For 15 crystals that contain phosphorus I computed the band gap and formation energy with r2SCAN+rVV10 in VASP 6.6.1. The table gives the results. I cannot tell from calculations of this kind whether all of these crystals can be made, and some exist only on paper.

```
crystal,band gap (eV),formation energy (eV/atom)
Ti3PO2 (P-3m1),0.00,-2.02
MgPSe3 (R-3),2.44,-0.73
Al2GaAsP2 (P3m1),1.67,-0.61
GePS3 (Pc),2.35,-0.36
In4AsP3 (Amm2),0.77,-0.35
GaB2PN2 (Amm2),1.22,-0.34
NbAg3P2Cl2 (Fmm2),0.00,-0.26
AlBPN (Amm2),0.00,-0.24
B6P5N (P-62m),0.57,-0.14
MoPI (P6_3mc),0.00,-0.10
AlP2N3 (P-3m1),0.00,-0.06
GeP (R3m),0.00,-0.01
In2SbP (P4mm),0.00,0.05
GaPN2 (P-62m),0.00,0.09
GaBPN (Amm2),0.00,0.12
```

In general, where the formation energy is higher, the band gap tends to be smaller. GaB2PN2 and Ti3PO2 go against this. GaB2PN2 has the higher formation energy of the two (-0.34 eV/atom against -2.02 eV/atom), but its band gap of 1.22 eV is larger than the 0.00 eV of Ti3PO2. At the top of the range in formation energy is GaBPN with 0.12 eV/atom, at the bottom Ti3PO2 with -2.02 eV/atom.